**Table of maximum gap near the Fermi level, maximum atomic spin moment and defect formation energy for point defects in crystals that contain phosphorus**

For 6 point defects in crystals that contain phosphorus, the maximum gap near the Fermi level, maximum atomic spin moment and defect formation energy given below were calculated with LDA using GPAW.

```
crystal  crystal structure                                                                 defect  max. gap near the Fermi level (eV)  max. spin moment of an atom (μB)  defect formation energy (eV)
GaP                   R-3m                                     Ga-on-P antisite, cell of 28 atoms                                 0.4                               0.0                         1.230
Al3As2P              I-4m2                                            P vacancy, cell of 29 atoms                                 1.1                               0.0                         4.326
K3P               P6_3/mmc                             K vacancy (11-fold site), cell of 23 atoms                                 0.3                               0.1                         0.974
GaBAsP                 R3m  P vacancy, −1.2% biaxial strain in the (0001) plane, cell of 27 atoms                                 0.7                               0.1                         1.804
Al2PN                  R3m                                            P vacancy, cell of 27 atoms                                 0.4                               0.1                         1.104
GaAlP2                  Cm                             Ga vacancy (site 2 of 2), cell of 31 atoms                                 0.9                               0.2                         4.383
```

The maximum gap near the Fermi level and the defect formation energy tend to rise together in this table. One departure from the trend concerns the P vacancy in Al3As2P and the Ga vacancy in GaAlP2. The maximum gap near the Fermi level is 1.1 eV for the P vacancy in Al3As2P and 0.9 eV for the Ga vacancy in GaAlP2, while the defect formation energy is 4.326 eV and 4.383 eV respectively, so the defect formation energy of the P vacancy in Al3As2P is lower.

Each defect is neutral, and its energy is calculated for atoms exchanged with the pure elements.